The minimum direct gap, ionisation energy and electron affinity of films with (110) faces, as calculated

Listed below are 6 films with (110) faces with their minimum direct gap, ionisation energy and electron affinity. All values were calculated with PBEsol+D3(BJ) in PySCF 2.15.1. Before these calculations, the structures were relaxed with PBEsol.

| crystal | crystal structure | film | minimum direct gap (eV) | ionisation energy (eV) | electron affinity (eV) |
|---|---|---|---|---|---|
| CsCl(110) | rock salt | 9.8 Å | 4.21 | 5.40 | 1.18 |
| CdSe(110) | zinc blende | 4.3 Å | 1.94 | 5.76 | 3.82 |
| GeS2(110) | I-42d | 7.9 Å | 1.89 | 6.30 | 4.42 |
| InAgS2(110) | I-42d | 6.2 Å | 1.49 | 5.90 | 4.41 |
| InP(110) | zinc blende | 16.6 Å | 0.96 | 5.18 | 4.22 |
| AlP(110) | zinc blende | 5.8 Å | 0.43 | 5.76 | 5.48 |

A tendency can be seen for the minimum direct gap to be smaller where the electron affinity is larger. This does not hold for GeS2(110) and InP(110). The electron affinity of GeS2(110) is larger (4.42 eV against 4.22 eV), but its minimum direct gap is larger, at 1.89 eV against 0.96 eV. The largest electron affinity in the table is found for AlP(110) (5.48 eV), and the smallest for CsCl(110) (1.18 eV).